Calculated volume per atom, density of states near the Fermi level, Fermi velocity and density for crystals of the Cu3Au type

For 10 crystals of the Cu3Au type, the volume per atom, density of states near the Fermi level, Fermi velocity and density were computed at the revTPSS level with VASP. The values are given in the table.

```
crystal  volume per atom (Å³)  DOS within 0.2 eV of the Fermi level (states/eV per atom)  mean Fermi velocity (×10⁵ m/s)  density (g/cm³)
MnCu3                    12.0                                                       0.62                            3.89             8.51
Fe3Sn                    13.3                                                       0.69                            3.35             8.92
Fe3Si                    11.0                                                       0.63                            2.68             7.36
FeNi3                    10.6                                                       0.69                            3.22             9.07
MnAu3                    16.6                                                       0.50                            6.58            16.15
ZrAl3                    16.9                                                       0.44                            7.51             4.22
Fe3As                    12.1                                                       0.72                            3.73             8.29
Fe3Ge                    11.5                                                       0.64                            2.80             8.65
ScAl3                    16.9                                                       0.32                            7.58             3.09
MnAg3                    16.4                                                       0.51                            6.54             9.56
```

The calculations placed Fe3As at the top of the range in density of states near the Fermi level, with 0.72 states/eV per atom, and ScAl3 at the bottom, with 0.32 states/eV per atom. The data showed a general tendency for the Fermi velocity to be lower where the density of states near the Fermi level was higher. The tendency did not hold for Fe3As compared with Fe3Si: with a higher density of states near the Fermi level (0.72 states/eV per atom against 0.63 states/eV per atom), Fe3As had a higher Fermi velocity, 3.73 ×10⁵ m/s against 2.68 ×10⁵ m/s. In the series Fe3Si 0.63 states/eV per atom, Fe3Ge 0.64 states/eV per atom, Fe3Sn 0.69 states/eV per atom, where only one element changed down its group, the density of states near the Fermi level grew with each step. A mean density of states near the Fermi level of 0.67 states/eV per atom was found for the 5 crystals that contain iron, and one of 0.48 states/eV per atom for the rest.